The following elastic constant C12, density and volume per atom of 16 crystals of space group I4/mmm were calculated with SevenNet 0.13.0 at the SevenNet-l3i5 level.

| crystal | C12 (GPa) | density (g/cm³) | volume per atom (Å³) |
|---|---|---|---|
| Na | 7.0 | 1.0 | 36.7 |
| Mg2Al5 | 53.1 | 2.4 | 18.0 |
| Na2CuO2 | 24.7 | 3.3 | 14.5 |
| BaCaAs | 3.7 | 4.2 | 33.4 |
| CoNi4Si10 | 133.7 | 4.8 | 13.2 |
| Ni2RuSi6 | 137.5 | 5.1 | 13.9 |
| ZrMo2Si2 | 166.0 | 6.8 | 16.7 |
| Zr5CN4 | 195.9 | 7.0 | 12.5 |
| Ce2CuO4 | 138.7 | 7.2 | 13.5 |
| Sc2Pb3O5F2 | 62.0 | 7.4 | 15.6 |
| HfTi2C3 | 150.5 | 7.7 | 11.1 |
| Zr4TaC5 | 173.0 | 7.9 | 12.8 |
| TiTa2V2C5 | 262.0 | 9.2 | 10.3 |
| Ni9Sn2Sb | 140.2 | 9.5 | 13.0 |
| TaGa2Ni | 193.2 | 10.3 | 15.2 |
| NbPt8 | 177.4 | 19.1 | 15.9 |

- The elastic constant C12 ranges from 3.7 GPa for BaCaAs to 262.0 GPa for TiTa2V2C5.
- Where the elastic constant C12 is higher, the density is mostly higher too.
- Zr5CN4 and Ni9Sn2Sb go against this tendency: Zr5CN4 has the higher elastic constant C12 (195.9 GPa against 140.2 GPa), yet its density is lower (7.0 g/cm³ against 9.5 g/cm³).
- The mean elastic constant C12 is 209.4 GPa for the 3 crystals that contain tantalum and 107.0 GPa for all others.